**Computed formation energies of crystals that contain lead**

Below you find the formation energies for 9 crystals that contain lead. The numbers are calculated values. We used PBEsol in GPAW 26.7.0. The mean atomic mass is listed for comparison. It is worked out from the formula alone.

\begin{tabular}{lrr}
\hline
crystal & formation energy (eV/atom) & mean atomic mass (u) \\
\hline
Ge7SnPb6 (C2) & 0.2300 & 134 \\
NaSiPb (P6\_3/mmc) & 0.1399 & 86 \\
Tl3Pb (P6\_3/mmc) & 0.0098 & 205 \\
BeSnPbSe3 (P3m1) & -0.3566 & 95 \\
KPbBr3 (Amm2) & -1.3539 & 97 \\
LuPb2AsO6 (P4/mmm) & -1.5868 & 76 \\
LaNbPb2O6 (P4/mmm) & -1.9032 & 74 \\
Ba3HfPb2O9 (Amm2) & -2.3137 & 77 \\
BaZrNbPbO6 (I4/mmm) & -2.7098 & 62 \\
\hline
\end{tabular}

Compare the mean atomic mass with the formation energy. On the whole, a higher mean atomic mass comes with a higher formation energy. Compare KPbBr3 with NaSiPb. The mean atomic mass is 97 u for KPbBr3 and 86 u for NaSiPb. By the tendency, you would expect the opposite of what we find: the formation energy of KPbBr3 is lower, -1.3539 eV/atom against 0.1399 eV/atom.

These results say nothing about whether each crystal can be made. Some of them exist only on paper.